### On the volume per atom, band gap and formation energy of crystals of space group I-4m2 that contain silicon

In the table that follows, 15 crystals of space group I-4m2 that contain silicon are listed together with their volume per atom, band gap and formation energy, as calculated with LDA in VASP.

| crystal | volume per atom (Å³) | band gap (eV) | formation energy (eV/atom) |
|---|---|---|---|
| Hf2SiGeO8 | 10.95 | 4.74 | -3.30 |
| Th2SiGeO8 | 13.59 | 4.41 | -3.45 |
| TaAlSiGeO8 | 9.89 | 3.73 | -2.87 |
| SiGeO4 | 9.51 | 3.42 | -2.49 |
| YNbSiGeO8 | 11.19 | 3.01 | -3.03 |
| HfTiSiGeO8 | 10.37 | 2.91 | -3.11 |
| LaNbSi2O8 | 11.55 | 2.38 | -3.20 |
| YNbSiGeS8 | 21.01 | 0.56 | -0.94 |
| SiGe9 | 21.94 | 0.26 | 0.01 |
| PdPtSi | 14.94 | 0.00 | -0.72 |
| YNbSiGeSe8 | 24.69 | 0.00 | -0.59 |
| SiC | 10.42 | 0.00 | 0.40 |
| HfNbSiGeO8 | 10.79 | 0.00 | -2.96 |
| GaSi | 16.20 | 0.00 | 0.21 |
| Si2Pb3C | 25.06 | 0.00 | 0.90 |

In general, a larger band gap is accompanied by a lower formation energy, although the relation is not strict. Comparison of TaAlSiGeO8 with LaNbSi2O8 shows a departure from this pattern. The band gap of TaAlSiGeO8 is larger (3.73 eV compared with 2.38 eV), whereas its formation energy is higher (-2.87 eV/atom compared with -3.20 eV/atom). Another deviation is observed for SiGe9 and HfNbSiGeO8. Of the two, the larger band gap belongs to SiGe9, at 0.26 eV against 0.00 eV, whereas the formation energy of SiGe9 is higher, at 0.01 eV/atom against -2.96 eV/atom.